# Change in volume per atom and distance to the site's neighbours of point defects in crystals that contain lead: Calculated Values

The change in volume per atom and distance to the site's neighbours of 12 point defects in crystals that contain lead were computed in the unnamed code at the r2SCAN+rVV10 level and are listed here.

| crystal | crystal structure | defect | change in volume (%) | mean distance to neighbours (Å) |
|---|---|---|---|---|
| CaMo2PbO8 | I-4 | Nb-doped, cell of 24 atoms | −3.5 | 1.8660 |
| Si3Ge6SnPb2 | P31m | Ga-doped, cell of 36 atoms | −2.4 | 2.4200 |
| PbS | rock salt | W-doped, cell of 32 atoms | −2.2 | 2.5701 |
| MgPbTeSe | R3m | Al-doped, cell of 28 atoms | −2.1 | 2.9384 |
| SnPb3O6 | R-3 | 16.7% In | −1.7 | 2.1740 |
| Ag5Pb2O6 | P-31m | 16.7% N | −1.6 | 2.1556 |
| PbSb2O6 | P-31m | Sn-doped, cell of 54 atoms | −1.1 | 2.0644 |
| Pb3TeSeS | P3m1 | In-doped, cell of 24 atoms | −1.1 | 2.9684 |
| Pb2Bi2Te5 | P-3m1 | In-doped, cell of 36 atoms | −0.8 | 2.8787 |
| SnPb3Te3Se | P4/mmm | In-doped, cell of 32 atoms | −0.8 | 3.1482 |
| PbO | P6_3mc | Bi-doped, cell of 32 atoms | −0.7 | 2.1986 |
| PbTiO3 | P4mm | Cu-doped, cell of 40 atoms | −0.1 | 1.9521 |

The change in volume per atom ranges from −3.5 % for Nb-doped CaMo2PbO8 to −0.1 % for Cu-doped PbTiO3. No clear link between the distance to the site's neighbours and the change in volume per atom appears in these data.